The following table gives the band gap and energy above the bulk of 16 single layers that contain oxygen, as calculated in the unnamed plane-wave code with rVV10.

\begin{tabular}{lrr}
\hline
crystal & band gap (eV) & energy above the bulk (J/m²) \\
\hline
HfW2O8 & 3.8 & 0.544 \\
MgH2O2 & 3.3 & 0.541 \\
TiGeO3 & 2.0 & 0.300 \\
Sn2O3 & 1.8 & 0.473 \\
MgMn2O8 & 1.8 & 0.326 \\
ZnPbO2 & 1.6 & 0.431 \\
PdN2O6 & 1.5 & 0.362 \\
AuHO2 & 1.3 & 0.463 \\
Pt4SeS3O4 & 1.1 & 0.842 \\
Cr3InCl4O4 & 1.0 & 0.286 \\
NbBr2O & 0.8 & 0.299 \\
CrH2O2 & 0.2 & 0.843 \\
TiClO & 0.0 & 0.287 \\
Ti2PbBiO6 & 0.0 & 0.641 \\
FeClO & 0.0 & 0.301 \\
MnFeH4O4 & 0.0 & 0.600 \\
\hline
\end{tabular}

TiGeO3 and FeClO have nearly the same energy above the bulk (0.300 J/m² and 0.301 J/m²), yet their values of band gap differ clearly: 2.0 eV and 0.0 eV. In this table, the energy above the bulk and the band gap show no clear relation to each other. The 3 crystals that contain chlorine have a mean band gap of 0.3 eV. For the others, the mean is 1.5 eV.